Formation energy, density of states near the Fermi level and volume per atom of crystals that contain silicon: calculated values

Below are 14 crystals that contain silicon. Their formation energy, density of states near the Fermi level and volume per atom were computed at the PBE level with GPAW 26.7.0. The calculations do not produce the mean atomic mass. That value is fixed by the composition of each crystal.

| crystal | formation energy (eV/atom) | DOS within 0.2 eV of the Fermi level (states/eV per atom) | volume per atom (Å³) | mean atomic mass (u) |
|---|---|---|---|---|
| MoSi2C3 (Imm2) | 0.2385 | 0.45 | 11.38 | 31.4 |
| CoWSi2 (P4/mmm) | -0.0923 | 0.75 | 12.66 | 74.7 |
| Mn6AlSi (Pm-3) | -0.1639 | 1.39 | 11.30 | 48.1 |
| HfTaSiC (P4/mmm) | -0.1887 | 0.39 | 15.00 | 99.9 |
| FeSi2 (fluorite) | -0.2349 | 0.84 | 13.17 | 37.3 |
| Fe3Si (Cu3Au type) | -0.2505 | 0.74 | 11.50 | 48.9 |
| VCo2Si (Heusler) | -0.4274 | 0.83 | 11.47 | 49.2 |
| NbCrSi (P-62m) | -0.5104 | 0.55 | 14.07 | 57.7 |
| Ti2SiC (Pmn2_1) | -0.5293 | 0.39 | 12.37 | 34.0 |
| PdPt3Si3Ge (Pm) | -0.5743 | 0.25 | 15.71 | 106.1 |
| SrZrPd4Si4 (P4mm) | -0.6848 | 0.53 | 17.58 | 71.7 |
| Zr3TaSi2Ge2 (Pm) | -0.6989 | 0.43 | 17.69 | 82.0 |
| LaCo2Si2 (I4/mmm) | -0.7180 | 0.78 | 16.19 | 62.6 |
| LaIrSi3 (I4mm) | -0.8393 | 0.33 | 18.34 | 83.1 |

A tendency appears when we sort by the volume per atom. As the volume per atom becomes larger, the formation energy mostly becomes lower. An example against the trend is HfTaSiC compared with Ti2SiC. With 15.00 Å³ against 12.37 Å³, HfTaSiC has the larger volume per atom. Its formation energy, however, is higher: -0.1887 eV/atom against -0.5293 eV/atom.